**Results for sulfur vacancies in crystals that contain sulfur: maximum shift of a host atom, maximum gap near the Fermi level and defect formation energy**

For 11 sulfur vacancies in crystals that contain sulfur, the maximum shift of a host atom, maximum gap near the Fermi level and defect formation energy were calculated with r2SCAN+D3(BJ) using VASP, and the results are gathered in the following table.

| crystal | crystal structure | defect | max. shift of a host atom (Å) | max. gap near the Fermi level (eV) | defect formation energy (eV) |
|---|---|---|---|---|---|
| ZnIn2S4 | R3m | S vacancy (next to 3 In and 1 Zn), cell of 27 atoms | 1.461 | 1.0 | 2.27 |
| W4TeS7 | P3m1 | S vacancy (site 3 of 7), cell of 35 atoms | 0.037 | 0.3 | 3.66 |
| W3MoSe5S3 | P3m1 | S vacancy (site 2 of 3), cell of 35 atoms | 0.055 | 0.2 | 3.83 |
| Hg2SO4 | P2/c | S vacancy, cell of 27 atoms | 1.444 | 1.2 | 9.10 |
| Ga2SeS | R3m | S vacancy, cell of 27 atoms | 0.245 | 0.9 | 3.60 |
| Mo4SeS7 | P3m1 | S vacancy (site 5 of 7), cell of 35 atoms | 0.080 | 0.3 | 3.35 |
| Hf2Pt2SeS7 | Cm | S vacancy (site 3 of 7), cell of 23 atoms | 0.652 | 0.6 | 2.03 |
| WMoSe2S2 | Cm | S vacancy (site 3 of 4), cell of 23 atoms | 0.069 | 0.6 | 3.60 |
| BiSBr | Pnma | S vacancy, cell of 23 atoms | 0.464 | 1.8 | 1.80 |
| Sb4Se3S3 | Pm | S vacancy (site 2 of 6), cell of 39 atoms | 0.648 | 1.0 | 1.73 |
| WMoS4 | Pmma | S vacancy (next to 1 Mo and 2 W), cell of 23 atoms | 0.045 | 0.4 | 3.50 |

Of all the crystals listed, the S vacancy in BiSBr shows the largest maximum gap near the Fermi level (1.8 eV), while the smallest maximum gap near the Fermi level belongs to the S vacancy in W3MoSe5S3 (0.2 eV). Looking across the table, the maximum gap near the Fermi level is mostly larger where the maximum shift of a host atom is larger, even if this does not hold for every pair of crystals. The comparison between the S vacancy in ZnIn2S4 and the S vacancy in BiSBr does not fit this picture. The maximum shift of a host atom of the S vacancy in ZnIn2S4 is 1.461 Å, larger than the 0.464 Å of the S vacancy in BiSBr, but the maximum gap near the Fermi level of the S vacancy in ZnIn2S4 is smaller, at 1.0 eV compared with 1.8 eV. Taken as a group, the 4 crystals that contain molybdenum show a mean maximum gap near the Fermi level of 0.4 eV, compared with 1.0 eV for the others.

The defect energies are those of neutral defects, with atoms exchanged with the pure elements.